Table of mean nearest-neighbour distances for crystals of space group P3m1

Using VASP, the mean nearest-neighbour distances of 14 crystals of space group P3m1 were calculated with PBE+D3(BJ). The results are tabulated below. The mean atomic mass was obtained from the formula, not from the calculations.

| crystal | mean atomic mass (u) | mean nearest-neighbour distance (Å) |
|---|---|---|
| ScNbSe2S2 | 60 | 2.542 |
| InCuBi2Se5 | 110 | 2.739 |
| TaWMo2S8 | 68 | 2.418 |
| Re4Te3Se2S3 | 115 | 2.532 |
| Ta2W2TeSe7 | 117 | 2.582 |
| Ti2Mo2Se5S3 | 65 | 2.473 |
| Ti2Mo2SeS7 | 49 | 2.418 |
| Ti2NbMoS8 | 45 | 2.427 |
| ZnCdAsCl | 72 | 2.521 |
| ZrPtSe3S | 93 | 2.558 |
| HfReSe2S2 | 98 | 2.509 |
| InB3P2N2 | 30 | 1.872 |
| BaAlGeH | 59 | 2.147 |
| GaIn5Te2Se4 | 101 | 2.697 |

In general, the mean atomic mass is higher where the mean nearest-neighbour distance is larger. Not all crystals follow this pattern. For ScNbSe2S2, the mean nearest-neighbour distance is 2.542 Å and thus larger than the 2.509 Å of HfReSe2S2, while the mean atomic mass of ScNbSe2S2 (60 u) is lower than that of HfReSe2S2 (98 u).